The maximum zone-centre phonon frequency without LO shift, minimum optical phonon frequency and density shown here for 8 crystals that contain selenium come from PET-OMAD-S calculations run in UPET. The mean atomic mass is not a calculated result but follows from the formula.

```
crystal     structure  max. phonon at Γ, no LO shift (cm⁻¹)  min. optical phonon at Γ (cm⁻¹)  mean atomic mass (u)  density (g/cm³)
SbSe3          P4/mmm                                   112                               42                 89.67            6.341
Sn6Te3Se2S       C2/m                                   141                               19                107.09            6.331
Ge2TeSe          R-3m                                   165                              -75                 87.96            6.196
Ba3GeSe4       P4/mmm                                   195                             -134                100.06            5.122
Bi8Se3S          P3m1                                   210                               20                161.73            9.031
Ge2Se3S          Fmm2                                   331                             -105                 69.04            5.543
Li3V3SeS5          Cm                                   459                              116                 34.41            3.922
WTeSe3O3         Cmm2                                   965                             -122                 74.54            4.667
```

- Crystals with a higher density mostly have a lower maximum zone-centre phonon frequency without LO shift.
- One exception is Bi8Se3S: its density is higher than that of Sn6Te3Se2S (9.031 g/cm³ against 6.331 g/cm³), yet its maximum zone-centre phonon frequency without LO shift is higher (210 cm⁻¹ against 141 cm⁻¹).
- Of all entries, WTeSe3O3 has the highest maximum zone-centre phonon frequency without LO shift, at 965 cm⁻¹, and SbSe3 the lowest, at 112 cm⁻¹.

Imaginary phonon frequencies are listed as negative values in this table. Any such entry means the structure is unstable as given.